**Table of mean nearest-neighbour distance and net spin moment per atom for single layers**

Listed here are 9 single layers with their mean nearest-neighbour distance and net spin moment per atom. The values were calculated with WC, using SIESTA.

| crystal | mean nearest-neighbour distance (Å) | net moment per atom (μB) |
|---|---|---|
| FeI2 | 2.7952 | 1.333 |
| MnBi2Te4 | 2.9829 | 0.714 |
| CrFeO4 | 1.8862 | 0.706 |
| CrPCl | 2.3461 | 0.667 |
| NiIF | 2.3391 | 0.614 |
| CrSbS3 | 2.4123 | 0.600 |
| V2Br3ClF2 | 2.2213 | 0.500 |
| V2Br3Cl3 | 2.4251 | 0.500 |
| ZrTaMoTe6 | 2.7901 | 0.022 |

The net spin moment per atom and the mean nearest-neighbour distance show no clear relation in this table.